# Screening of films that contain copper: work function and density of states near the Fermi level

For each of 13 films that contain copper, the work function and density of states near the Fermi level given in the table were obtained from LDA calculations carried out with GPAW 26.7.0. The crystal structures used in these calculations had previously been relaxed with PBE.

\begin{tabular}{lrrrr}
\hline
crystal & crystal structure & film & work function (eV) & DOS within 0.2 eV of the Fermi level (states/eV per atom) \\
\hline
Al3Cu2Ag(001) & – & 13 Å, Ag at the surface & 4.44 & 0.31 \\
Al2Cu(101) & I4/mcm & 7.6 Å & 4.64 & 0.38 \\
AlCu(001) & – & 13 Å, Cu at the surface & 4.69 & 0.26 \\
AlCu3(100) & Pmmn & 4.2 Å & 4.72 & 0.38 \\
ZrCuSiAs(100) & P4/nmm & 7.3 Å & 4.78 & 0.51 \\
Al3Cu2(10-10) & P-3m1 & 14.4 Å & 4.80 & 0.33 \\
Al2CuRu(110) & Cmme & 8.7 Å & 4.88 & 0.52 \\
CoCuSi2(100) & Pmn2\_1 & 12.0 Å & 4.95 & 0.47 \\
Al3Cu2Au(001) & – & 13 Å, Au at the surface & 4.97 & 0.30 \\
Cu2As(100) & P4/nmm & 9.6 Å & 5.08 & 0.32 \\
CuAsS(001) & Pnma & 10.9 Å & 5.12 & 0.42 \\
CuSnP2(110) & I-42d & 5.9 Å & 5.14 & 0.47 \\
CuAu(110) & P4/mmm & 6.1 Å & 5.34 & 0.32 \\
\hline
\end{tabular}

Within this set, the density of states near the Fermi level offers no reliable guide to the work function. Of all entries, Al2CuRu(110) has the highest density of states near the Fermi level and AlCu(001) the lowest density of states near the Fermi level, at 0.52 states/eV per atom and 0.26 states/eV per atom respectively.